For 8 crystals of space group C2/m we list here the band gaps, which were obtained from calculations with optB88-vdW, carried out in CP2K 2026.2. All structures had first been relaxed with r2SCAN+D3(BJ), and the present calculations were carried out on these relaxed structures. The column of mean atomic masses is derived from the formulae and does not depend on the calculations.

| crystal | mean atomic mass (u) | band gap (eV) |
|---|---|---|
| ScB3N4 | 16.68 | 0.00 |
| InB3N4 | 25.41 | 0.00 |
| VMoS4 | 45.86 | 0.00 |
| ZrHf2Te2S4 | 92.40 | 0.39 |
| BiI | 167.94 | 0.69 |
| Zr2PtSnS8 | 62.73 | 0.70 |
| Sb2S2O | 64.73 | 1.18 |
| GaB3N4 | 19.77 | 1.63 |

The mean atomic mass and the band gap of these crystals do not appear to be related in any clear way.